For 7 crystals with the antifluorite structure, the lattice parameter a, density of states near the Fermi level, Fermi velocity and maximum zone-centre phonon frequency without LO shift were computed with PBE using the unnamed code, and the results are collected in the following table.

| crystal | a (Å) | DOS within 0.2 eV of the Fermi level (states/eV per atom) | mean Fermi velocity (×10⁵ m/s) | max. phonon at Γ, no LO shift (cm⁻¹) |
|---|---|---|---|---|
| Hf2Pd | 6.4549 | 1.53 | 2.93 | 145 |
| Pt2Si | 5.7402 | 0.58 | 5.07 | 314 |
| Pd2Si | 5.7295 | 0.60 | 5.56 | 303 |
| Ni2Si | 5.3187 | 0.71 | 4.29 | 385 |
| Al2Pd | 5.9436 | 0.39 | 10.42 | 269 |
| Mg2Pd | 6.3219 | 0.33 | 10.06 | 249 |
| Co2Si | 5.2726 | 1.40 | 2.99 | 414 |

Of the crystals listed, Hf2Pd has the highest density of states near the Fermi level, 1.53 states/eV per atom, and Mg2Pd has the lowest density of states near the Fermi level, 0.33 states/eV per atom. An inverse relation between Fermi velocity and density of states near the Fermi level is observed: a higher Fermi velocity mostly goes with a lower density of states near the Fermi level. This does not hold for Pd2Si compared with Pt2Si. With a higher Fermi velocity, 5.56 ×10⁵ m/s versus 5.07 ×10⁵ m/s, Pd2Si nonetheless has a higher density of states near the Fermi level, 0.60 states/eV per atom versus 0.58 states/eV per atom.